Crystals of space group P4mm: band gaps

The values of band gaps shown here for 8 crystals of space group P4mm were obtained from calculations with revPBE, run in FLEUR. The geometries of the crystals come from an earlier relaxation with PBEsol. The mean atomic mass depends only on the formula of a crystal and is therefore not part of the calculated results.

| crystal | band gap (eV) | mean atomic mass (u) |
|---|---|---|
| NbWSi3Ge | 0.00 | 72 |
| BaSrTiSnO6 | 1.97 | 49 |
| WMoSi3Ge | 0.00 | 73 |
| SrTiSnPbO6 | 1.83 | 56 |
| BaTiO3 | 1.91 | 47 |
| BaZrCl2O2 | 1.94 | 55 |
| Pd6Si5Ge | 0.00 | 71 |
| PbTiO3 | 1.74 | 61 |

Among the 3 crystals that contain germanium, the band gap averages 0.00 eV. For the remaining crystals, the average is 1.88 eV. As a rule, though not without exceptions, the band gap is smaller for crystals whose mean atomic mass is higher. A departure from this pattern is seen for BaSrTiSnO6 and BaTiO3. Their mean atomic masses are 49 u and 47 u, so BaSrTiSnO6 has the higher mean atomic mass, but the band gaps are 1.97 eV and 1.91 eV, so the band gap of BaSrTiSnO6 is larger. Whether every crystal considered here can be made is not something these calculations can establish, and some exist only on paper.